Crystals of two elements: density of states near the Fermi level and Fermi velocity

Below are the density of states near the Fermi level and Fermi velocity of 8 crystals of two elements. They come from PW91 calculations in FLEUR. The crystal structures were relaxed with PBEsol beforehand. The mean atomic mass is not a calculated result. It follows from the formula.

```
crystal   structure  DOS within 0.2 eV of the Fermi level (states/eV per atom)  mean atomic mass (u)  mean Fermi velocity (×10⁵ m/s)
TiNi      CsCl type                                                       1.38                 53.28                            3.45
AlRu      CsCl type                                                       0.79                 64.03                            5.57
NbFe           Cmmm                                                       0.81                 74.38                            4.92
TaC        P6_3/mmc                                                       0.44                 96.48                            6.18
Nb3Ag    Cu3Au type                                                       1.27                 96.65                            3.85
WN          WC type                                                       0.50                 98.92                            7.15
Ag3Pt          Cmmm                                                       0.32                129.67                           10.01
PtMo        WC type                                                       0.76                145.52                            5.72
```

The highest density of states near the Fermi level in the table belongs to TiNi (1.38 states/eV per atom). The lowest density of states near the Fermi level belongs to Ag3Pt (0.32 states/eV per atom). Density of states near the Fermi level and Fermi velocity mostly run in opposite directions. A higher density of states near the Fermi level usually comes with a lower Fermi velocity. An exception is WN. Its density of states near the Fermi level of 0.50 states/eV per atom is higher than the 0.44 states/eV per atom of TaC. Its Fermi velocity of 7.15 ×10⁵ m/s is higher than the 6.18 ×10⁵ m/s of TaC.